Calculated band gap and effective electron mass of crystals that contain selenium

Calculations with LDA (VWN) in FLEUR MaX-R8.1 gave the band gap and effective electron mass shown here. The table contains 6 crystals that contain selenium. The structures used here come from an earlier relaxation with rVV10. The mean atomic mass was taken from the formula, not from the calculations.

\begin{tabular}{lrrrr}
\hline
crystal & structure & mean atomic mass (u) & band gap (eV) & electron mass (mₑ) \\
\hline
Sc2Ge2SeS4 & P3m1 & 49.15 & 0.87 & 0.320 \\
Sc2Ge2Se2S3 & P3m1 & 54.37 & 0.87 & 0.283 \\
Sc2Ge2Se3S2 & P-3m1 & 59.58 & 0.77 & 0.279 \\
Mo2SeS3 & P3m1 & 61.18 & 0.66 & 0.661 \\
Sc2Ge2Se5 & P-3m1 & 70.00 & 0.76 & 0.222 \\
SnSe & Cmcm & 98.84 & 0.43 & 0.219 \\
\hline
\end{tabular}

A larger band gap tends to go with a lower mean atomic mass. The rule does not hold for every pair. Sc2Ge2Se5 and Mo2SeS3 form an exception. The band gap of Sc2Ge2Se5 is 0.76 eV, against 0.66 eV for Mo2SeS3. The mean atomic mass of Sc2Ge2Se5 is 70.00 u, which is higher than the 61.18 u of Mo2SeS3. Some crystals in this list exist only on paper. The calculations do not show whether they can be made.